**Computed elastic constant C44 and elastic constant C33 for crystals that contain carbon**

This brief covers 17 crystals that contain carbon. Their elastic constant C44 and elastic constant C33, as listed in the table, were calculated with SevenNet-l3i5 in SevenNet.

| crystal | structure | C44 (GPa) | C33 (GPa) |
|---|---|---|---|
| Hf2Ti2CN3 | R-3m | 161.4 | 426.61 |
| Ti2NbCN2 | P3m1 | 159.9 | 466.97 |
| HfTi2CN2 | P3m1 | 157.9 | 439.59 |
| TiTaC2 | P4/mmm | 150.6 | 667.93 |
| Al4CN2O | I-42m | 120.1 | 251.71 |
| Ta3VCN3 | P3m1 | 113.7 | 757.93 |
| Ta5AlSiC3 | R3m | 101.3 | 295.77 |
| TiTa2Cr2C5 | I4/mmm | 99.4 | 602.67 |
| Zr5AlSiC3 | R3m | 90.9 | 217.21 |
| TaMoSiC | R3m | 83.8 | 360.68 |
| SiSnC2 | R3m | 81.1 | 347.01 |
| Hf2Ti6C5 | R-3m | 73.1 | 275.27 |
| TiMoC | R3m | 51.7 | 266.93 |
| HfSi7C8 | P3m1 | 45.4 | 414.69 |
| In2CO | R3m | 38.1 | 147.44 |
| SrMg2CO | P3m1 | 37.2 | 100.33 |
| In2CO | R-3m | 32.3 | 167.26 |

In terms of elastic constant C33, Ta3VCN3 (757.93 GPa) and SrMg2CO (100.33 GPa) mark the two ends of the range. The table shows a tendency for elastic constant C33 and elastic constant C44 to increase together: where the elastic constant C33 is higher, the elastic constant C44 is mostly higher. HfSi7C8 and Al4CN2O run against this tendency. The elastic constant C33 of HfSi7C8 is higher (414.69 GPa against 251.71 GPa), yet its elastic constant C44 is lower (45.4 GPa against 120.1 GPa). The 4 crystals that contain oxygen have a mean elastic constant C33 of 166.69 GPa, compared with 426.10 GPa for the rest. The calculations say nothing about whether each of these crystals can be produced. A number of them exist on paper only.